These are my PBE results from VASP for 10 crystals that contain silicon, listing the elastic constant C44, elastic constant C13, transverse speed of sound and static permittivity of each.

| crystal | structure | C44 (GPa) | C13 (GPa) | transverse speed of sound (km/s) | static relative permittivity |
|---|---|---|---|---|---|
| SiC2 | P3m1 | 188.7 | 66.9 | 7.88 | 9 |
| SiO2 | P4_12_12 | 72.4 | -6.8 | 4.37 | 4 |
| Si5SnC6 | P31m | 132.9 | 53.2 | 6.31 | 11 |
| Si5GeSnC5 | R3 | 99.9 | 38.6 | 5.47 | 13 |
| ZrSi5C6 | P31m | 119.7 | 93.5 | 5.80 | 16 |
| Si3Ge3N8 | R3 | 107.0 | 104.9 | 5.15 | 11 |
| SiO2 | P4_2/mnm | 229.0 | 176.3 | 6.98 | 12 |
| MgZnSiSnO6 | R3 | 34.4 | 17.4 | 3.41 | 18 |
| TiSiC2 | R3m | 29.8 | 93.6 | 4.44 | 20 |
| SiGeC6 | P-4m2 | 275.2 | 127.4 | 7.53 | 9 |

I get the highest elastic constant C44 for SiGeC6, 275.2 GPa, and the lowest elastic constant C44 for TiSiC2, 29.8 GPa. The transverse speed of sound and the elastic constant C44 follow each other fairly well: a higher transverse speed of sound mostly means a higher elastic constant C44, with some exceptions. I'd point to SiC2 and SiO2 (P4_2/mnm) as one exception. The transverse speed of sound is 7.88 km/s for SiC2 and 6.98 km/s for SiO2 (P4_2/mnm), while the elastic constant C44 is 188.7 GPa for SiC2 and 229.0 GPa for SiO2 (P4_2/mnm), so the elastic constant C44 of SiC2 is lower despite its higher transverse speed of sound.